Computed density, volume per atom and band gap of crystals that contain phosphorus

The following 12 crystals that contain phosphorus were calculated with PBEsol in VASP 6.6.1. The table gives their density, volume per atom and band gap. Unlike the other columns, the mean atomic mass follows from the formula alone.

| crystal | structure | density (g/cm³) | volume per atom (Å³) | band gap (eV) | mean atomic mass (u) |
|---|---|---|---|---|---|
| Ga2In2Sb3P | Fmm2 | 5.47 | 29.058 | 0.00 | 96 |
| Ga4In4SbAs6P | Pm | 5.38 | 25.842 | 0.00 | 84 |
| Ga12BiSb4AsP6 | Cm | 5.20 | 23.886 | 0.00 | 75 |
| Na3PSe2S2 | P2_1 | 3.00 | 22.305 | 1.43 | 40 |
| Na4Mn4As3P | P4mm | 4.24 | 18.536 | 0.17 | 47 |
| AlIn2B2P5 | Cm | 4.02 | 17.877 | 0.18 | 43 |
| Nb2AsP | Cc | 7.42 | 16.325 | 0.00 | 73 |
| Sc2AlGa3P3N3 | Cm | 4.01 | 15.916 | 1.30 | 38 |
| Ti3P2N2 | P2_1/m | 3.72 | 14.901 | 0.00 | 33 |
| Na6AsPO8 | P23 | 2.86 | 13.478 | 3.34 | 23 |
| MgAlPO5 | P2_1/c | 2.70 | 12.473 | 5.09 | 20 |
| Al6PN5 | P31m | 3.10 | 11.720 | 3.15 | 22 |

In general, a larger band gap goes with a lower density in this table. Compare Na4Mn4As3P and Ti3P2N2: the band gap is 0.17 eV for Na4Mn4As3P and 0.00 eV for Ti3P2N2, so Na4Mn4As3P has the larger band gap. Its density is nevertheless higher, at 4.24 g/cm³ against 3.72 g/cm³. Of the crystals listed, 4 contain aluminium. Their mean band gap is 2.43 eV, while the others average 0.62 eV.